# Crystals that contain scandium: elastic constant C12, mean nearest-neighbour distance and elastic constant C11

Here are elastic constant C12, mean nearest-neighbour distance and elastic constant C11 for 12 crystals that contain scandium. The calculations used PET-OMat-S+D3(BJ) and were carried out in UPET 0.3.1.

| crystal | C12 (GPa) | mean nearest-neighbour distance (Å) | C11 (GPa) |
|---|---|---|---|
| ScAl2InN4 (P4/mmm) | 59.7 | 2.14 | 432.8 |
| Sc2Al2InN5 (R-3m) | 129.1 | 2.15 | 426.0 |
| Sc2GaIn2N5 (R3m) | 132.6 | 2.24 | 348.9 |
| YScInN3 (P3m1) | 108.3 | 2.31 | 338.6 |
| Y2ScGaN4 (R3m) | 135.0 | 2.29 | 312.4 |
| ScIn5N6 (P31m) | 102.5 | 2.14 | 206.8 |
| YScN2 (P-4m2) | 81.5 | 2.16 | 193.0 |
| LaScO3 (P-6m2) | 100.3 | 2.22 | 151.0 |
| Sc2Se3 (R-3m) | 25.2 | 2.64 | 97.9 |
| ScCd2CuS4 (I-42m) | 62.3 | 2.38 | 77.4 |
| ScSbTe2S (R3m) | 27.5 | 2.80 | 76.6 |
| ScGaCl6 (R3) | 18.8 | 2.40 | 46.8 |

A higher elastic constant C12 tends to go with a higher elastic constant C11. Y2ScGaN4 and ScAl2InN4 run against this tendency. The elastic constant C12 of Y2ScGaN4 is higher, at 135.0 GPa against 59.7 GPa. Yet its elastic constant C11 is lower, at 312.4 GPa against 432.8 GPa.